Calculated Fermi velocity and density of states near the Fermi level of crystals that contain gallium

For 7 crystals that contain gallium, the Fermi velocity and density of states near the Fermi level were calculated with PBE using GPAW. The results are given in the table. Atomic positions and cell parameters were taken from earlier relaxations with PBEsol. Unlike the other columns, the mean atomic mass was derived from the formula.

```
crystal  structure  mean Fermi velocity (×10⁵ m/s)  mean atomic mass (u)  DOS within 0.2 eV of the Fermi level (states/eV per atom)
GaFe2Co    Heusler                             2.7                  60.1                                                      1.095
GaFe2Ru    Heusler                             2.3                  70.6                                                      1.049
ScTaGa2       Pmm2                             3.1                  91.3                                                      0.698
TiGa        P4/mmm                             4.3                  58.8                                                      0.682
GaTlTe2     P4/mmm                             5.0                 132.3                                                      0.586
BaGaAg2       R-3m                             5.6                 105.7                                                      0.554
Ga2PtRh     P4/mmm                             5.6                 109.4                                                      0.438
```

Of the crystals in the table, GaFe2Co has the highest density of states near the Fermi level (1.095 states/eV per atom) and Ga2PtRh the lowest density of states near the Fermi level (0.438 states/eV per atom). For most pairs of crystals in the table, the one with the higher Fermi velocity has the lower density of states near the Fermi level. One deviation concerns GaFe2Co and GaFe2Ru: with 2.7 ×10⁵ m/s against 2.3 ×10⁵ m/s, GaFe2Co has the higher Fermi velocity, yet its density of states near the Fermi level, 1.095 states/eV per atom, is higher than the 1.049 states/eV per atom of GaFe2Ru.